**Computed density and Debye temperature for a set of crystals of space group P4/mmm**

This step of the workflow collects the density and Debye temperature of 18 crystals of space group P4/mmm, each calculated with rev-vdW-DF2 using CP2K.

```
crystal       density (g/cm³)  elastic Debye temperature (K)
AgPt                    15.32                         225.50
HfTaC2                  13.76                         581.71
Ag3Au                   12.38                         205.35
HfNbCN                  10.73                         606.32
HfNbC2                  10.39                         642.15
HfTiN2                   9.94                         632.89
LaSnPb2                  9.12                         156.45
TiMoN2                   7.23                         640.87
Sn2Pb2TeSe2S             6.66                         211.82
TiNbCN                   6.62                         818.22
Sn2TeSe                  5.92                         220.54
Ge2TeSe                  5.75                         293.23
Sn2TeS                   5.49                         234.80
Ge2TeS                   5.19                         314.95
TiAlC2                   4.10                         798.66
K3BaSe2I                 2.94                         173.09
K3BaSe2Br                2.85                         186.31
Na2HF                    2.13                         496.54
```

For these crystals, the Debye temperature does not follow the density in any clear way. Taken together, the 4 crystals in the table that contain titanium have a mean Debye temperature of 722.66 K. For the other crystals, the mean is 324.91 K. The Debye temperature ranges from 156.45 K for LaSnPb2 to 818.22 K for TiNbCN. For Sn2Pb2TeSe2S the density is 6.66 g/cm³, and for TiNbCN it is 6.62 g/cm³, which is almost the same. The Debye temperature, on the other hand, is 211.82 K for Sn2Pb2TeSe2S and 818.22 K for TiNbCN.